Gap between filled and empty levels and substitution energy of nitrogen-doped crystals: calculated values

Calculations were carried out with VASP 6.6.1 at the PBE level for 7 nitrogen-doped crystals. The gap between filled and empty levels and substitution energy obtained are listed below.

| crystal | crystal structure | defect | gap between filled and empty levels (eV) | substitution energy (eV) |
|---|---|---|---|---|
| Mg2TiGeO6 | R3 | N-doped, cell of 40 atoms | 1.052 | 5.21 |
| AlGa2AsP2 | Imm2 | N-doped, cell of 30 atoms | 1.016 | 0.47 |
| Li2TaNbO6 | R3 | N-doped, cell of 40 atoms | 0.762 | 5.33 |
| TiO2 | P3_121 | N-doped, cell of 27 atoms | 0.435 | 5.37 |
| NiSbO3 | R3 | N-doped, cell of 40 atoms | 0.136 | 3.24 |
| Ba2TiSnO6 | P4mm | N-doped, cell of 40 atoms | 0.000 | 5.14 |
| YAuO2 | P6_3/mmc | N-doped, −1.5% biaxial strain in the (0001) plane, cell of 32 atoms | 0.000 | 4.58 |

No systematic dependence of the substitution energy on the gap between filled and empty levels can be discerned from these data.

All defects are neutral. Their energies are given for atoms exchanged with the pure elements.